### Calculated effective electron mass, effective hole mass and band gap of crystals that contain zinc

Using CP2K and PBEsol, we obtained the effective electron mass, effective hole mass and band gap of 17 crystals that contain zinc, listed in the table that follows. The mean atomic mass listed alongside is simply derived from each formula.

\begin{tabular}{lrrrrr}
\hline
crystal & structure & electron mass (mₑ) & hole mass (mₑ) & mean atomic mass (u) & band gap (eV) \\
\hline
ZnCd4Te5 & R3m & 0.047 & 0.120 & 115.30 & 0.5 \\
Zn4Te3S & Cm & 0.102 & 0.206 & 84.55 & 0.5 \\
ZnCdSe2 & P-4m2 & 0.060 & 0.148 & 83.93 & 0.6 \\
ZnCd3Se2S2 & Pm & 0.082 & 0.197 & 78.08 & 0.7 \\
Zn2Cd2HgS5 & R3m & 0.089 & 0.261 & 71.65 & 0.6 \\
Zn2CdHgS4 & P3m1 & 0.094 & 0.283 & 71.50 & 0.6 \\
Zn3Cd2Se2S3 & R3m & 0.108 & 0.276 & 67.51 & 1.0 \\
MgZn3Se4 & P-43m & 0.101 & 0.247 & 67.04 & 1.3 \\
Zn3HgS4 & P3m1 & 0.114 & 0.372 & 65.62 & 0.7 \\
Li4Zn3CdAs4 & P-43m & 0.036 & 0.088 & 53.00 & 0.4 \\
Zn3TeO6 & R3 & 0.207 & 1.810 & 41.97 & 1.1 \\
MgZn2S3 & P3m1 & 0.180 & 0.421 & 41.87 & 2.2 \\
MgZnGa4O8 & F-43m & 0.248 & 2.360 & 35.47 & 2.7 \\
MgZn2O3 & R3 & 0.204 & 0.651 & 33.84 & 1.3 \\
ZnSiO3 & Imm2 & 0.326 & 0.948 & 28.29 & 2.4 \\
Zn2PHO5 & P-1 & 0.400 & 2.801 & 26.97 & 3.2 \\
Mg5ZnO6 & P-3m1 & 0.376 & 1.666 & 23.57 & 3.3 \\
\hline
\end{tabular}

- As a rule, though not a strict one, the effective electron mass increases along with the effective hole mass.
- One departure concerns Zn2Cd2HgS5 and Zn4Te3S. With 0.261 mₑ, Zn2Cd2HgS5 has a larger effective hole mass than Zn4Te3S with 0.206 mₑ, but its effective electron mass is smaller: 0.089 mₑ compared with 0.102 mₑ.
- Averaged over the 6 crystals that contain oxygen, the effective hole mass is 1.706 mₑ. For the remaining crystals it is 0.238 mₑ.

Whether all of these crystals can actually be made is not something these calculations can answer, and some of them are purely hypothetical.